For 14 crystals of three elements, we collect here the elastic constant C33, elastic constant C44 and Young's modulus as calculated with PET-OMAD-S using UPET.

\begin{tabular}{lrrrr}
\hline
crystal & structure & C33 (GPa) & C44 (GPa) & Young's modulus (GPa) \\
\hline
ZrTa5C6 & P-3m1 & 441.64 & 210 & 409.8 \\
TiNbC2 & P4/mmm & 564.33 & 125 & 396.1 \\
Ti2Al5W & P4/mmm & 177.38 & 90 & 172.5 \\
Zn2PbN2 & P-3m1 & 157.14 & 53 & 132.0 \\
TaBiS2 & R-3m & 96.87 & 17 & 92.7 \\
Al2In3P5 & I-4m2 & 101.19 & 45 & 89.0 \\
Mo6SbSe8 & R-3 & 201.23 & 41 & 88.7 \\
Ti2ZnN2 & P4mm & 121.49 & 12 & 82.6 \\
Y3Si2Br & P-3m1 & 75.42 & 37 & 77.6 \\
Zn5Te3Se2 & R3m & 98.19 & 21 & 63.3 \\
Cd5Se4S & R3m & 82.84 & 13 & 40.6 \\
SiSn2Pb5 & R3m & 57.86 & 11 & 31.6 \\
CuAgSn & I4/mmm & 154.05 & 1 & 28.7 \\
Na4MgCd & I422 & 32.14 & 7 & 10.4 \\
\hline
\end{tabular}

- The elastic constant C33 and the Young's modulus tend to rise together, with a higher elastic constant C33 generally accompanied by a higher Young's modulus.
- Still, there are departures from the trend, such as CuAgSn and TaBiS2. Here CuAgSn has the higher elastic constant C33, at 154.05 GPa against 96.87 GPa, while its Young's modulus is lower, at 28.7 GPa against 92.7 GPa.
- Of the crystals in the table, 3 contain titanium. Their mean elastic constant C33 is 287.73 GPa, against 136.23 GPa for the others.
- Of all entries, TiNbC2 shows the highest elastic constant C33, 564.33 GPa, and Na4MgCd the lowest, 32.14 GPa.